### Crystals of space group Pm: minimum direct gaps

The table lists the minimum direct gaps of 10 crystals of space group Pm, calculated with PBEsol in Quantum ESPRESSO 7.5. The calculations used structures previously relaxed with PBE. The mean atomic mass is not a calculated result but follows from the formula.

```
crystal      minimum direct gap (eV)  mean atomic mass (u)
Al2GaBN4                         3.2                 23.82
Al2InBN4                         2.1                 29.45
Sc2GaBN4                         1.8                 28.31
Al2GaInN4                        1.5                 36.82
Al2GaInP4                        1.3                 45.30
AlGa2InP4                        1.0                 50.64
Al3Ga3In2N8                      1.0                 39.49
HfWO5                            0.9                 63.19
SiGe3SnPbN8                      0.6                 48.85
SiGe                             0.2                 50.36
```

As a rule, though with exceptions, the crystals with a higher mean atomic mass have a smaller minimum direct gap. The tendency does not hold for AlGa2InP4 and SiGe3SnPbN8. Although AlGa2InP4 has the higher mean atomic mass, 50.64 u compared with 48.85 u, its minimum direct gap of 1.0 eV is larger than the 0.6 eV of SiGe3SnPbN8. One more deviation occurs between HfWO5 and SiGe. Despite the higher mean atomic mass of HfWO5 (63.19 u, compared with 50.36 u for SiGe), its minimum direct gap is larger: 0.9 eV against 0.2 eV.